# Computed Debye temperature, shear modulus and mean nearest-neighbour distance for crystals of space group Cm

Using MACE with MACE-MPA-0, the Debye temperature, shear modulus and mean nearest-neighbour distance were computed for 12 crystals of space group Cm. The table below summarises the results. Whether every one of these crystals could be synthesised was not addressed by the calculations. Some were known only as hypothetical structures.

| crystal | elastic Debye temperature (K) | shear modulus (GPa) | mean nearest-neighbour distance (Å) |
|---|---|---|---|
| Sc2TiGeO7 | 526.47 | 51.17 | 1.8517 |
| Zn3CdHg2Se3S3 | 203.34 | 18.28 | 2.4886 |
| Ba2Sr2Si5Sn3 | 238.43 | 22.18 | 2.7877 |
| Ta3Nb3CN5 | 573.23 | 168.33 | 2.1975 |
| Si5Ge3C2 | 398.79 | 35.80 | 2.1058 |
| Zr3NbW2N6 | 470.53 | 99.30 | 2.2162 |
| Al2Ga3InN6 | 616.97 | 96.22 | 1.9415 |
| Al2Ga2InAs2P3 | 360.39 | 37.90 | 2.4192 |
| FeCo3B4 | 699.85 | 128.39 | 1.9758 |
| GeB12C2 | 1062.16 | 129.94 | 1.6596 |
| TiTaNb5N7 | 458.63 | 79.17 | 2.1511 |
| Y2ZrHfO7 | 312.00 | 28.52 | 2.0754 |

Of the crystals in the table, GeB12C2 had the highest Debye temperature, at 1062.16 K, and Zn3CdHg2Se3S3 the lowest, at 203.34 K. A higher Debye temperature was usually found in the crystals whose shear modulus was higher. Compared with FeCo3B4, Ta3Nb3CN5 had a higher shear modulus, 168.33 GPa against 128.39 GPa, and yet a lower Debye temperature, 573.23 K against 699.85 K, contrary to the tendency. A mean Debye temperature of 678.06 K was found for the 3 crystals that contain carbon, against 431.85 K for the rest. With almost the same shear modulus (128.39 GPa against 129.94 GPa), FeCo3B4 and GeB12C2 still differed markedly in Debye temperature (699.85 K against 1062.16 K).